Computed mean nearest-neighbour distance and surface energy of films with (11-20) faces that contain carbon

I ran PET-OMat-S calculations in UPET for 13 films with (11-20) faces that contain carbon, and the table gives the resulting mean nearest-neighbour distance and surface energy.

```
crystal,crystal structure,film,mean nearest-neighbour distance (Å),surface energy (J/m²)
In2TeC(11-20),R3m,5.9 Å,2.349,0.47
TiNbInC(11-20),P-6m2,7.9 Å,2.315,2.11
Ta2AlC(11-20),P6_3/mmc,7.7 Å,2.288,2.64
Nb2PC(11-20),P6_3/mmc,8.2 Å,2.261,2.17
Ge7C(11-20),P3m1,3.8 Å,2.255,0.48
TaAlSiC(11-20),R3m,4.6 Å,2.179,1.79
Si7C(11-20),R3m,7.3 Å,2.168,1.06
ZrTaCN(11-20),R3m,9.6 Å,2.159,2.53
TiTaC(11-20),P3m1,10.7 Å,2.102,2.84
Si2GeC(11-20),P6_3mc,5.1 Å,2.000,0.58
SiGeC(11-20),P3m1,5.0 Å,1.966,1.14
Al2CO(11-20),P-6m2,3.5 Å,1.907,1.20
TiSiC2(11-20),P3m1,4.9 Å,1.875,1.89
```

Of the crystals listed, TiTaC(11-20) has the highest surface energy, at 2.84 J/m², while In2TeC(11-20) has the lowest, at 0.47 J/m². The mean nearest-neighbour distance and the surface energy vary largely independently of each other in these data. The 4 crystals that contain tantalum have a mean surface energy of 2.45 J/m², against 1.23 J/m² for the others.